Computed band gap and effective electron mass in a set of crystals of space group Amm2

The table below lists band gap and effective electron mass for 10 crystals of space group Amm2, calculated with PBEsol in VASP.

| crystal | band gap (eV) | electron mass (mₑ) |
|---|---|---|
| BaHf2PbO6 | 3.718 | 0.95 |
| Ba2ZrTiO6 | 2.705 | 0.66 |
| Ta3NbO10 | 2.665 | 0.85 |
| RbK2Ta3B2O12 | 2.661 | 0.54 |
| Na3TaNb2O9 | 2.048 | 0.45 |
| LiGaS2 | 1.849 | 0.24 |
| Zr2GeSnO8 | 1.604 | 0.30 |
| TlSbF8 | 1.391 | 0.37 |
| TlSn2SbO6 | 0.866 | 0.43 |
| MgPbO2 | 0.705 | 0.40 |

- Among these crystals the effective electron mass is largest for BaHf2PbO6 (0.95 mₑ) and smallest for LiGaS2 (0.24 mₑ).
- In general, the band gap is larger where the effective electron mass is larger.
- An exception is found in TlSn2SbO6 and LiGaS2: the effective electron mass of TlSn2SbO6 is larger (0.43 mₑ against 0.24 mₑ), but its band gap of 0.866 eV is smaller than the 1.849 eV of LiGaS2.